Listed here are 9 films that contain calcium together with their band gap, electron affinity and mean nearest-neighbour distance, which were obtained from r2SCAN calculations in the unnamed plane-wave code.

| crystal | crystal structure | film | band gap (eV) | electron affinity (eV) | mean nearest-neighbour distance (Å) |
|---|---|---|---|---|---|
| Ca2PN3(001) | Cmce | 5.6 Å | 2.6 | 1.6 | 1.857 |
| CaWO4(101) | I4_1/a | 9.5 Å | 4.8 | 1.6 | 1.875 |
| SrCa4O5(010) | C2/m | 6.8 Å | 2.6 | 1.1 | 2.246 |
| CaF2(311) | fluorite | 16.3 Å | 6.6 | 1.1 | 2.267 |
| CaCu2S2(11-20) | P-3m1 | 11.5 Å | 1.6 | 2.4 | 2.395 |
| CaCuP(11-20) | P6_3/mmc | 6.0 Å | 0.8 | 3.4 | 2.446 |
| Ca4P2O(100) | I4/mmm | 9.0 Å | 1.1 | 1.9 | 2.523 |
| CaMg2Sb2(10-11) | P-3m1 | 14.2 Å | 1.2 | 3.9 | 2.874 |
| Ba6Sr5Ca4S15(100) | – | 11 Å, Ca at the surface | 2.0 | 2.5 | 2.923 |

In most cases, a larger band gap goes together with a smaller electron affinity. One deviation concerns Ba6Sr5Ca4S15(100) and Ca4P2O(100), where the band gap is larger for Ba6Sr5Ca4S15(100) (2.0 eV, compared with 1.1 eV for Ca4P2O(100)) but the electron affinity of Ba6Sr5Ca4S15(100) (2.5 eV) is larger than that of Ca4P2O(100) (1.9 eV). The 3 crystals that contain oxygen have a mean electron affinity of 1.5 eV, compared with 2.5 eV for the rest.